Maximum shift of a host atom, defect formation energy and outward shift of the neighbours of point defects in crystals that contain phosphorus

Calculations with PBEsol in VASP yielded the maximum shift of a host atom, defect formation energy and outward shift of the neighbours of 18 point defects in crystals that contain phosphorus, which are listed below.

| crystal | crystal structure | defect | max. shift of a host atom (Å) | defect formation energy (eV) | mean outward shift of neighbours (Å) |
|---|---|---|---|---|---|
| AlGa5As4P2 | Pm | P-on-As antisite (site 3 of 4), cell of 24 atoms | 0.1 | -0.2 | -0.056 |
| AlGa2As2P | I-4m2 | As-on-P antisite, cell of 30 atoms | 0.1 | 0.1 | 0.069 |
| InBAsP | P3m1 | In vacancy, cell of 35 atoms | 0.6 | 0.4 | -0.396 |
| AlGaPN | Pmm2 | P vacancy, cell of 31 atoms | 0.4 | 1.3 | -0.233 |
| AlGa3P2N2 | P3m1 | N vacancy (next to 4 Ga), cell of 31 atoms | 0.6 | 2.0 | -0.104 |
| B3P2N | Imm2 | B-on-P antisite, cell of 30 atoms | 0.2 | 2.3 | -0.137 |
| GaInAsP | P3m1 | In vacancy, cell of 35 atoms | 0.6 | 2.3 | -0.446 |
| GaB4P5 | Cm | Ga-on-P antisite (site 1 of 5), cell of 30 atoms | 0.1 | 2.4 | 0.137 |
| Al2GaInP4 | Pm | P-on-Ga antisite, cell of 32 atoms | 0.1 | 2.4 | 0.028 |
| AlInSbP | R3m | P vacancy, cell of 27 atoms | 0.7 | 2.7 | -0.319 |
| Al3Ga2Sb4P | R3m | Sb vacancy (next to 1 Al and 3 Ga), cell of 29 atoms | 0.8 | 2.7 | -0.565 |
| Ga2In2As3P | R3m | As vacancy (next to 4 Ga), cell of 31 atoms | 0.6 | 2.9 | -0.167 |
| Al2Ga3AsP4 | Cm | Ga-on-P antisite (site 3 of 4), cell of 30 atoms | 0.1 | 3.3 | 0.083 |
| Al5SbAs3P | Cm | Al vacancy (next to 1 As, 2 P and 1 Sb), cell of 29 atoms | 0.8 | 3.5 | -0.295 |
| Al4AsP3 | Cm | P vacancy (site 3 of 3), cell of 31 atoms | 0.6 | 4.0 | -0.175 |
| Al3InP4 | P-43m | In vacancy, cell of 31 atoms | 0.2 | 4.4 | -0.184 |
| Al2AsP | R3m | Al vacancy (next to 1 As and 3 P), −1% biaxial strain in the (0001) plane, cell of 27 atoms | 0.3 | 4.9 | -0.175 |
| AlP | Imm2 | Al vacancy, −1% biaxial strain in the (110) plane, cell of 31 atoms | 0.2 | 5.1 | -0.141 |

Of all entries, the Ga-on-P antisite in GaB4P5 shows the largest outward shift of the neighbours, 0.137 Å, and the Sb vacancy in Al3Ga2Sb4P the smallest, -0.565 Å. As a rule, though not without exceptions, crystals whose outward shift of the neighbours is larger have a smaller maximum shift of a host atom.

Not all crystals follow this pattern. The outward shift of the neighbours is larger for the N vacancy in AlGa3P2N2 (-0.104 Å) than for the In vacancy in Al3InP4 (-0.184 Å), whereas the maximum shift of a host atom of the N vacancy in AlGa3P2N2 (0.6 Å) is larger than that of the In vacancy in Al3InP4 (0.2 Å). The 3 crystals that contain antimony have a mean outward shift of the neighbours of -0.393 Å, compared with -0.126 Å for the remainder. The energies of the neutral defects studied here correspond to the exchange of atoms with the pure elements.